## Computed outward shift of the neighbours and maximum gap near the Fermi level of selected point defects in crystals that contain gallium

This table collects calculated outward shift of the neighbours and maximum gap near the Fermi level for 14 point defects in crystals that contain gallium. All values come from rev-vdW-DF2 calculations carried out in VASP.

| crystal | crystal structure | defect | mean outward shift of neighbours (Å) | max. gap near the Fermi level (eV) |
|---|---|---|---|---|
| Ga2SeS | R3m | S vacancy, cell of 27 atoms | −0.2 | 0.624 |
| Ga2TeSe | P6_3mc | Se-on-Te antisite, cell of 32 atoms | −0.1 | 0.304 |
| Ga8Te2Se3S3 | P1 | Ga vacancy (site 5 of 8), cell of 31 atoms | −0.3 | 0.540 |
| Ga2In2Se3S | P3m1 | Se-on-S antisite, cell of 32 atoms | 0.0 | 0.478 |
| Al2GaBN4 | Pm | B vacancy, cell of 31 atoms | 0.4 | 2.603 |
| GaIn3Se4 | P3m1 | In vacancy (site 2 of 3), cell of 31 atoms | −0.4 | 0.362 |
| GaInSe2 | R3m | In-on-Ga antisite, cell of 28 atoms | 0.1 | 0.264 |
| GaBS2 | P-6m2 | B vacancy, cell of 31 atoms | 0.5 | 0.472 |
| Ga2NiS4 | C2/m | S vacancy (4-fold site), cell of 27 atoms | −0.3 | 0.336 |
| Ga7InTe3Se5 | P3m1 | Te vacancy (site 3 of 3), cell of 47 atoms | −0.4 | 0.324 |
| GaInS2 | P6_3mc | Ga-on-In antisite, cell of 32 atoms | −0.1 | 0.891 |
| GaIn3Se2S2 | R3m | S-on-Ga antisite, +2.4% biaxial strain in the (0001) plane, cell of 32 atoms | 0.2 | 0.271 |
| Ga4SeS3 | P3m1 | S vacancy (site 1 of 3), −0.8% biaxial strain in the (0001) plane, cell of 31 atoms | −0.2 | 0.481 |
| Ga4Se3S | P3m1 | Ga vacancy (site 1 of 8), cell of 47 atoms | −0.7 | 0.833 |

Within this set, knowing the outward shift of the neighbours of a crystal says little about its maximum gap near the Fermi level.